**Table of volume per atom and formation energy for crystals of space group Pm that contain oxygen**

The table lists the volume per atom and formation energy of 8 crystals of space group Pm that contain oxygen, as calculated with MACE-MPA-0 in MACE 0.3.16.

```
crystal     volume per atom (Å³)  formation energy (eV/atom)
Rb2Y2S3O                  25.665                      −2.046
Lu4S3O3                   18.443                      −2.880
CdSnO2                    17.370                      −1.228
La3YO6                    15.909                      −3.597
TiSnPb2O6                 13.728                      −1.997
BaTi2PbO6                 13.267                      −2.848
Zr2HfSiO8                 11.794                      −3.254
Mg2Zn3CdO6                10.583                      −1.818
```

At the top of the range in formation energy stands CdSnO2 with −1.228 eV/atom. At the bottom stands La3YO6 with −3.597 eV/atom. Across the table, the formation energy shows no clear dependence on the volume per atom.